# Computed density and volume per atom of selected crystals that contain titanium

The calculations used PBE as implemented in VASP 6.6.1. They were carried out for 14 crystals that contain titanium. The table gives the resulting density and volume per atom. The column of mean atomic mass was not calculated. It is derived from each formula.

| crystal | structure | mean atomic mass (u) | density (g/cm³) | volume per atom (Å³) |
|---|---|---|---|---|
| La2TiF | P4/mmm | 86.17 | 6.1 | 23.6 |
| Ti2TeS | P-6m2 | 63.85 | 4.6 | 22.9 |
| ZrTi | Cmmm | 69.55 | 5.7 | 20.3 |
| Ti5Si | P4/mmm | 44.57 | 3.9 | 19.1 |
| TiAl3 | Cmmm | 32.20 | 3.0 | 18.0 |
| Ti4Ta | Fmmm | 74.48 | 7.1 | 17.5 |
| Ti2SeS | R-3m | 51.69 | 5.2 | 16.7 |
| Mg2Ti3O3 | P-62m | 30.03 | 3.1 | 16.1 |
| Ti2Ga3 | P4/m | 60.98 | 6.4 | 15.9 |
| Ti3Al3Cu2 | P4/mmm | 43.95 | 4.9 | 15.0 |
| Ti2H | P6_3/mmc | 32.25 | 4.5 | 12.0 |
| Ti2AlN3 | P6/mmm | 27.46 | 4.0 | 11.4 |
| TiH3 | P6_3/mmc | 12.72 | 3.5 | 6.1 |
| Ti2H7 | Fm-3m | 11.42 | 3.4 | 5.5 |

No crystal in the table exceeds the volume per atom of La2TiF, which is 23.6 Å³. None falls below that of Ti2H7, which is 5.5 Å³. In most pairs of crystals, the one with the larger volume per atom also has the higher mean atomic mass. Compare TiAl3 with Ti2Ga3. TiAl3 has the larger volume per atom of the two, 18.0 Å³ against 15.9 Å³. Its mean atomic mass is still lower, 32.20 u against 60.98 u. This pair is an exception. A further counterexample is Ti2TeS compared with Ti4Ta. The volume per atom of Ti2TeS is 22.9 Å³. The volume per atom of Ti4Ta is 17.5 Å³. Even so, the mean atomic mass of Ti2TeS is lower: 63.85 u for Ti2TeS against 74.48 u for Ti4Ta. A similar volume per atom does not imply a similar mean atomic mass. Mg2Ti3O3 has 16.1 Å³ and Ti2Ga3 has 15.9 Å³. The mean atomic masses are 30.03 u and 60.98 u.

With PBE, volumes are usually slightly overestimated. This makes densities slightly too low.